**Films that contain platinum: work function, density of states near the Fermi level and net spin moment per atom**

The following table collects calculated values of the work function, density of states near the Fermi level and net spin moment per atom for 14 films that contain platinum. Each value was obtained with PBE, as implemented in SIESTA 5.4.2. The geometries used here come from an earlier relaxation with PBEsol.

```
crystal          crystal structure                    film  work function (eV)  DOS within 0.2 eV of the Fermi level (states/eV per atom)  net moment per atom (μB)
Fe2NiPt(110)                  Pmmm                   6.3 Å               4.875                                                        0.8                      1.71
Fe2PdPt(110)                  Pmmm                   8.7 Å               4.780                                                        0.9                      1.69
FePt(101)                   P4/mmm                  13.1 Å               4.924                                                        0.8                      1.67
MnCoNiPt(110)                 Pmm2                   6.4 Å               4.775                                                        1.0                      1.65
CoPt(11-20)                WC type                   6.7 Å               4.550                                                        1.3                      1.16
Co2PtIr(100)                 I-4m2                   5.5 Å               4.730                                                        1.7                      1.11
Co2Ni2Pt(11-20)                R3m                   5.1 Å               4.227                                                        1.3                      1.07
FeNi2Pd2Pt(100)                 C2                   6.5 Å               5.065                                                        1.1                      0.93
CoNiPdPt(110)                 P4mm                   5.6 Å               4.766                                                        1.5                      0.89
AlCo2Pt(110)                  Pmmm                   6.4 Å               4.698                                                        1.2                      0.77
Ni6Pt(100)                    C2/m                   5.0 Å               4.158                                                        1.7                      0.67
Ni2Pt(001)                    Immm                  11.6 Å               4.003                                                        1.6                      0.59
NiPt(11-20)                   R-3m                   9.4 Å               4.653                                                        1.5                      0.57
Ni3PdPt2(100)                    –  8 Å, Pt at the surface               5.208                                                        1.5                      0.49
```

The net spin moment per atom ranges from 0.49 μB for Ni3PdPt2(100) to 1.71 μB for Fe2NiPt(110). The table shows a tendency for the density of states near the Fermi level to decrease as the net spin moment per atom increases. Co2PtIr(100) and AlCo2Pt(110) run against this tendency. Co2PtIr(100) has the larger net spin moment per atom (1.11 μB against 0.77 μB), yet its density of states near the Fermi level is higher (1.7 states/eV per atom against 1.2 states/eV per atom). Ni6Pt(100) and Ni3PdPt2(100) form a second exception. Ni6Pt(100) has the larger net spin moment per atom of the two, at 0.67 μB against 0.49 μB. Its density of states near the Fermi level, however, is higher than that of Ni3PdPt2(100), at 1.7 states/eV per atom against 1.5 states/eV per atom. A mean net spin moment per atom of 1.50 μB is found for the 4 crystals that contain iron. The rest of the table gives a mean of 0.90 μB.